**Arsenic-doped crystals: substitution energy, change in volume per atom and distance to the site's neighbours**

The table lists the substitution energy, change in volume per atom and distance to the site's neighbours of 11 arsenic-doped crystals, calculated with PET-OMat-S in UPET.

<table>
<tr><th>crystal</th><th>crystal structure</th><th>defect</th><th>substitution energy (eV)</th><th>change in volume (%)</th><th>mean distance to neighbours (Å)</th></tr>
<tr><td>Mg3P2</td><td>Ia-3</td><td>As-doped, cell of 40 atoms</td><td>0.2</td><td>0.60</td><td>2.6487</td></tr>
<tr><td>HgS</td><td>zinc blende</td><td>As-doped, cell of 54 atoms</td><td>0.8</td><td>0.14</td><td>2.5123</td></tr>
<tr><td>Co3NiSi8</td><td>Pmmm</td><td>As-doped, cell of 24 atoms</td><td>0.8</td><td>1.46</td><td>2.3521</td></tr>
<tr><td>Cr3Si</td><td>Pm-3n</td><td>As-doped, cell of 32 atoms</td><td>0.8</td><td>0.48</td><td>2.5528</td></tr>
<tr><td>Pb2TeSe</td><td>P-1</td><td>As-doped, cell of 32 atoms</td><td>1.3</td><td>-0.35</td><td>3.0282</td></tr>
<tr><td>RuSi</td><td>CsCl type</td><td>As-doped, cell of 32 atoms</td><td>1.6</td><td>1.00</td><td>2.5772</td></tr>
<tr><td>MgPbSeS</td><td>R3m</td><td>As-doped, cell of 28 atoms</td><td>1.8</td><td>0.76</td><td>2.8088</td></tr>
<tr><td>Zn3SeS2</td><td>C222_1</td><td>As-doped, cell of 24 atoms</td><td>2.1</td><td>1.55</td><td>2.4022</td></tr>
<tr><td>BaMgSe2</td><td>R-3m</td><td>As-doped, cell of 28 atoms</td><td>2.4</td><td>0.37</td><td>2.8105</td></tr>
<tr><td>ZrWN2</td><td>P-6m2</td><td>As-doped, cell of 32 atoms</td><td>3.6</td><td>4.49</td><td>2.4596</td></tr>
<tr><td>TaNO</td><td>P2_1/c</td><td>As-doped, cell of 48 atoms</td><td>5.8</td><td>3.04</td><td>2.4462</td></tr>
</table>

There is a tendency for the distance to the site's neighbours to be smaller in crystals whose change in volume per atom is larger. As-doped MgPbSeS has a larger change in volume per atom than As-doped HgS (0.76 % against 0.14 %), but its distance to the site's neighbours is larger (2.8088 Å against 2.5123 Å). With 3.0282 Å, As-doped Pb2TeSe has the largest distance to the site's neighbours in the table, while As-doped Co3NiSi8 has the smallest, 2.3521 Å. The 4 crystals that contain selenium have a mean distance to the site's neighbours of 2.7624 Å. For the others, the mean is 2.5070 Å.

Only neutral defects are considered, with energies given for exchange of atoms with the pure elements.